Current results on density of states near the Fermi level and work function for films with (110) faces

The table below lists the density of states near the Fermi level and work function I have calculated so far for 9 films with (110) faces, using rVV10 in Quantum ESPRESSO 7.5. For the structures I used geometries previously relaxed with PBEsol.

```json
[
  {"crystal": "Ru2SiGe(110)", "crystal structure": "P4/mmm", "film": "8.3 Å", "DOS within 0.2 eV of the Fermi level (states/eV per atom)": 0.459, "work function (eV)": 5.00},
  {"crystal": "HfTiSi4(110)", "crystal structure": "F222", "film": "8.4 Å", "DOS within 0.2 eV of the Fermi level (states/eV per atom)": 0.611, "work function (eV)": 4.34},
  {"crystal": "Sc3In2S5(110)", "crystal structure": "–", "film": "9 Å, In at the surface", "DOS within 0.2 eV of the Fermi level (states/eV per atom)": 0.356, "work function (eV)": 3.83},
  {"crystal": "CaLa2YCd4(110)", "crystal structure": "–", "film": "11 Å, Y at the surface", "DOS within 0.2 eV of the Fermi level (states/eV per atom)": 1.026, "work function (eV)": 3.63},
  {"crystal": "CaLaCd2(110)", "crystal structure": "–", "film": "11 Å, Ca at the surface", "DOS within 0.2 eV of the Fermi level (states/eV per atom)": 0.811, "work function (eV)": 3.48},
  {"crystal": "ScS(110)", "crystal structure": "–", "film": "9 Å, Sc at the surface", "DOS within 0.2 eV of the Fermi level (states/eV per atom)": 0.758, "work function (eV)": 3.37},
  {"crystal": "Sc3Pb2S5(110)", "crystal structure": "–", "film": "9 Å, Pb at the surface", "DOS within 0.2 eV of the Fermi level (states/eV per atom)": 0.444, "work function (eV)": 3.36},
  {"crystal": "ZrHfN2(110)", "crystal structure": "P4/mmm", "film": "4.5 Å", "DOS within 0.2 eV of the Fermi level (states/eV per atom)": 0.515, "work function (eV)": 3.28},
  {"crystal": "La2Sc3S5(110)", "crystal structure": "–", "film": "9 Å, La at the surface", "DOS within 0.2 eV of the Fermi level (states/eV per atom)": 0.755, "work function (eV)": 3.03}
]
```

Among these results, La2Sc3S5(110) has the smallest work function (3.03 eV) and Ru2SiGe(110) the largest work function (5.00 eV). As far as these results go, there is no clear link between work function and density of states near the Fermi level.

The work function of ScS(110), 3.37 eV, is close to that of Sc3Pb2S5(110), 3.36 eV. The density of states near the Fermi level is not, since I get 0.758 states/eV per atom and 0.444 states/eV per atom. Among the crystals that contain sulfur, 4 in all, the work function averages 3.40 eV, against 3.95 eV for the others.